### Calculated densities of states near the Fermi level of crystals that contain vanadium

The data cover 9 crystals that contain vanadium. Their densities of states near the Fermi level were computed in VASP 6.6.1 at the TPSS level. The structures used here come from an earlier relaxation with PBEsol. The mean atomic mass is not a result of the calculations. It follows from the formula.

```
crystal  structure  mean atomic mass (u)  DOS within 0.2 eV of the Fermi level (states/eV per atom)
VCrP8           C2                 35.07                                                       0.31
VZn4N4       P-43m                 40.94                                                       0.32
Hf2V2N3        R3m                 71.55                                                       0.40
V2O3          R-3m                 29.98                                                       0.40
NbV2Si6       C222                 40.37                                                       0.48
HfVS4        P-4m2                 59.61                                                       0.54
TaVSe5        I4mm                 89.54                                                       0.65
NbVMo2        P2/m                 83.94                                                       0.71
SrVPb2      I4/mmm                138.24                                                       0.91
```

The largest value of the density of states near the Fermi level is 0.91 states/eV per atom, for SrVPb2. The smallest is 0.31 states/eV per atom, for VCrP8. Crystals with a higher mean atomic mass mostly have a higher density of states near the Fermi level as well. This is a tendency, and exceptions occur. VZn4N4 and V2O3 go against this tendency. VZn4N4 has the higher mean atomic mass of the two (40.94 u against 29.98 u). Yet its density of states near the Fermi level is lower (0.32 states/eV per atom against 0.40 states/eV per atom).